Films with (110) faces that contain silicon and their density of states near the Fermi level and work function

We calculated the density of states near the Fermi level and work function of 13 films with (110) faces that contain silicon with PBEsol, using VASP. The results are given in the table.

\begin{tabular}{lrrrr}
\hline
crystal & crystal structure & film & DOS within 0.2 eV of the Fermi level (states/eV per atom) & work function (eV) \\
\hline
TiMoSi2(110) & P2\_1/m & 9.2 Å & 0.63 & 3.766 \\
ScVSi4(110) & – & 8 Å, Sc at the surface & 0.66 & 3.904 \\
YAlSi(110) & Cmcm & 14.8 Å & 0.46 & 4.052 \\
WMoSi3Ge(110) & P4mm & 9.1 Å & 0.50 & 4.380 \\
WSiGe(110) & I4mm & 13.8 Å & 0.55 & 4.434 \\
VNi2RuSi4(110) & – & 8 Å, V at the surface & 0.49 & 4.484 \\
NiSiGe(110) & half-Heusler & 3.9 Å & 0.39 & 4.562 \\
ZnRu2Si(110) & P4/mmm & 4.1 Å & 1.37 & 4.783 \\
Mn2Fe5Si7(110) & – & 14 Å, Mn at the surface & 0.48 & 4.853 \\
Ni2SiGe(110) & Pmm2 & 4.5 Å & 0.39 & 4.864 \\
RuSi(110) & CsCl type & 8.2 Å & 0.40 & 5.035 \\
Ni4Au2SiSn(110) & – & 9 Å, Si at the surface & 0.69 & 5.112 \\
Co5Mo4Si6(110) & – & 9 Å, Mo at the surface & 0.94 & 5.122 \\
\hline
\end{tabular}

The work function and the density of states near the Fermi level show no clear relation in this table.